## Computed lattice parameter c, effective electron mass and band gap for a set of crystals of space group P-62c that contain oxygen

We begin with a table of 6 crystals of space group P-62c that contain oxygen and their lattice parameter c, effective electron mass and band gap. The values come from calculations with PBEsol, carried out in VASP. Unlike the other columns, the mean atomic mass does not come from the calculations but from the formula of each crystal.

```
crystal      c (Å)  electron mass (mₑ)  mean atomic mass (u)  band gap (eV)
BaAlAsO3F2    8.34                1.65                    41          2.314
Be3PbO4       8.99                1.62                    37          3.305
BaAlGaH2O3    7.70                1.15                    36          2.710
BaAlGaO3F2    8.21                0.40                    40          4.048
BaAlGaCl2O3  10.11                0.36                    44          3.170
BaAlGaBr2O3  10.85                0.33                    55          2.671
```

There is a tendency in the table for the lattice parameter c to be larger where the mean atomic mass is higher. An exception is BaAlAsO3F2. Its mean atomic mass (41 u) is higher than that of Be3PbO4 (37 u), while its lattice parameter c (8.34 Å) is smaller than that of Be3PbO4 (8.99 Å). Of all the crystals listed, BaAlGaBr2O3 has the largest lattice parameter c, at 10.85 Å. The smallest lattice parameter c belongs to BaAlGaH2O3, at 7.70 Å.